9 films with (11-20) faces, each with its density of states near the Fermi level, surface energy, mean nearest-neighbour distance and band gap. The numbers come from my PBEsol calculations in VASP.

\begin{tabular}{lrrrrrr}
\hline
crystal & crystal structure & film & DOS within 0.2 eV of the Fermi level (states/eV per atom) & surface energy (J/m²) & mean nearest-neighbour distance (Å) & band gap (eV) \\
\hline
TiMoN2(11-20) & P-6m2 & 5.2 Å & 0.7 & 1.65 & 1.96 & 0.00 \\
WMoN2(11-20) & P-6m2 & 4.3 Å & 0.6 & 2.33 & 2.07 & 0.00 \\
PtSb2(11-20) & P-3m1 & 7.9 Å & 0.6 & 0.97 & 2.61 & 0.00 \\
TaWN2(11-20) & P3m1 & 7.6 Å & 0.4 & 1.49 & 1.98 & 0.00 \\
Ag(11-20) & hcp & 5.7 Å & 0.4 & 1.18 & 2.75 & 0.00 \\
Na3N(11-20) & P6/mmm & 4.4 Å & 0.3 & 0.16 & 2.36 & 0.00 \\
AlBSb2(11-20) & R3m & 6.0 Å & 0.3 & 0.44 & 2.25 & 0.00 \\
AlB4As5(11-20) & R3m & 5.3 Å & 0.3 & 1.18 & 2.08 & 0.00 \\
B3PN2(11-20) & P3m1 & 4.1 Å & 0.1 & 1.23 & 1.56 & 0.00 \\
\hline
\end{tabular}

The mean nearest-neighbour distance is largest for Ag(11-20), with 2.75 Å, and smallest for B3PN2(11-20), with 1.56 Å. A larger mean nearest-neighbour distance tends to go with a lower surface energy, though not in every case. One exception: WMoN2(11-20) has a larger mean nearest-neighbour distance than B3PN2(11-20), 2.07 Å against 1.56 Å, but its surface energy is higher, 2.33 J/m² against 1.23 J/m². Ag(11-20) and AlBSb2(11-20) break the tendency too. Ag(11-20) has the larger mean nearest-neighbour distance (2.75 Å against 2.25 Å), yet its surface energy is higher (1.18 J/m² against 0.44 J/m²). The mean nearest-neighbour distance hardly differs between WMoN2(11-20) (2.07 Å) and AlB4As5(11-20) (2.08 Å). The surface energy does: 2.33 J/m² against 1.18 J/m².